Calculated mean nearest-neighbour distance and surface energy of films with (11-20) faces

The table lists the mean nearest-neighbour distance and surface energy of 9 films with (11-20) faces, as calculated with PET-OMat-S in UPET.

| crystal | crystal structure | film | mean nearest-neighbour distance (Å) | surface energy (J/m²) |
|---|---|---|---|---|
| Al2Ga2PdGe(11-20) | R3m | 4.3 Å | 2.553 | 0.7 |
| RuMo(11-20) | WC type | 5.5 Å | 2.613 | 2.6 |
| CdS(11-20) | wurtzite | 6.3 Å | 2.508 | 0.3 |
| MoP(11-20) | WC type | 9.7 Å | 2.421 | 2.3 |
| NbVC(11-20) | P3m1 | 7.6 Å | 2.034 | 2.9 |
| TaCo2Cu(11-20) | P3m1 | 8.0 Å | 2.405 | 1.5 |
| MgGeAsP(11-20) | R3m | 4.0 Å | 2.362 | 0.3 |
| Al5Ni2(11-20) | R-3m | 7.1 Å | 2.460 | 1.3 |
| GaAlAs2(11-20) | R3m | 6.1 Å | 2.468 | 0.7 |

The values show no evident connection between the mean nearest-neighbour distance and the surface energy.